Bulk modulus, density and volume per atom of crystals that contain indium

The table below lists the bulk modulus, density and volume per atom of 11 crystals that contain indium, all calculated with PBEsol in VASP.

```
crystal     structure  bulk modulus (GPa)  density (g/cm³)  volume per atom (Å³)
GaIn3As4        P-4m2                58.4              5.5                26.829
In2Cd            C2/m                43.1              7.8                24.202
AlIn3P4         P-43m                71.6              4.3                24.027
Al2Ga3InP6       P3m1                81.3              3.7                21.064
AlInCu2S4       P-3m1                73.6              4.1                20.292
Ga3InAs4        Pm-3m                78.9              6.5                19.782
Ta3InC          Pm-3m               213.8             13.9                15.969
HfInCu2       Heusler               138.4             11.1                15.707
VInC2             R3m               148.1              5.8                13.632
InN         NiAs type               165.7              8.3                12.937
In2Si2O7         C2/m               161.6              5.0                12.054
```

On the whole, the bulk modulus is lower where the volume per atom is larger, although this is a tendency and not a strict rule. Ta3InC and VInC2 go against the tendency. Although the volume per atom of Ta3InC is larger (15.969 Å³ versus 13.632 Å³), its bulk modulus is higher than that of VInC2 (213.8 GPa versus 148.1 GPa).